In this exercise we look at 13 crystals of space group Cm that contain cadmium. For each one, the Young's modulus, Debye temperature and mean nearest-neighbour distance were calculated with PET-MAD-S 1.6, using UPET.

| crystal | Young's modulus (GPa) | elastic Debye temperature (K) | mean nearest-neighbour distance (Å) |
|---|---|---|---|
| Mg10Al3Cd | 59 | 368.72 | 2.8726 |
| Zn6Cd2SeS7 | 69 | 290.08 | 2.3674 |
| Mg3Zn6Cd3Se4S8 | 60 | 273.39 | 2.4042 |
| Cd6TeSeS4 | 77 | 257.04 | 2.6974 |
| Zn2Cd3Se2S3 | 57 | 238.96 | 2.4444 |
| Mg2ZnCdSe4 | 52 | 238.71 | 2.5250 |
| AlGa2Cd3Sb3Te3 | 53 | 203.42 | 2.7094 |
| MgCd5TeSe5 | 42 | 187.55 | 2.6435 |
| Mg2Cd3Te4S | 36 | 175.83 | 2.6990 |
| Cd6Te5Se | 35 | 156.74 | 2.7663 |
| Cd3Hg2Te4S | 35 | 147.06 | 2.7245 |
| Cd2PbTe2Se | 31 | 141.60 | 2.7761 |
| Cd5Pb3Te8 | 25 | 121.96 | 2.8791 |

The mean nearest-neighbour distance ranges from 2.3674 Å for Zn6Cd2SeS7 up to 2.8791 Å for Cd5Pb3Te8. Now compare Young's modulus with mean nearest-neighbour distance. On the whole, the crystals with a higher Young's modulus are the ones whose mean nearest-neighbour distance is smaller. Compare Mg10Al3Cd and Mg2Cd3Te4S. Mg10Al3Cd has the higher Young's modulus, 59 GPa against 36 GPa. But its mean nearest-neighbour distance, 2.8726 Å, is larger than the 2.6990 Å of Mg2Cd3Te4S.